**Table of volume per atom, Young's modulus and elastic constant C13 for crystals of space group P4/mmm that contain oxygen**

Using VASP 6.6.1 with PBEsol, we computed volume per atom, Young's modulus and elastic constant C13 for 8 crystals of space group P4/mmm that contain oxygen. The values follow.

| crystal | volume per atom (Å³) | Young's modulus (GPa) | C13 (GPa) |
|---|---|---|---|
| CdFeO2 | 11.48 | 116.94 | 130 |
| Rb2Hf2O5 | 16.11 | 117.50 | 47 |
| SrPbO2 | 17.12 | 126.14 | 55 |
| Mg2ZnCdO4 | 10.66 | 209.63 | 114 |
| BaTi2SnO6 | 12.27 | 247.98 | 117 |
| Ba3ZrHf2O9 | 14.38 | 263.76 | 85 |
| Ba2TiTaO6 | 13.19 | 274.70 | 100 |
| LiAlO2 | 7.52 | 384.56 | 88 |

The largest volume per atom belongs to SrPbO2 (17.12 Å³), the smallest to LiAlO2 (7.52 Å³). A higher elastic constant C13 mostly goes with a smaller volume per atom. Compared with LiAlO2, BaTi2SnO6 has a higher elastic constant C13 (117 GPa, 88 GPa) and still a larger volume per atom (12.27 Å³, 7.52 Å³).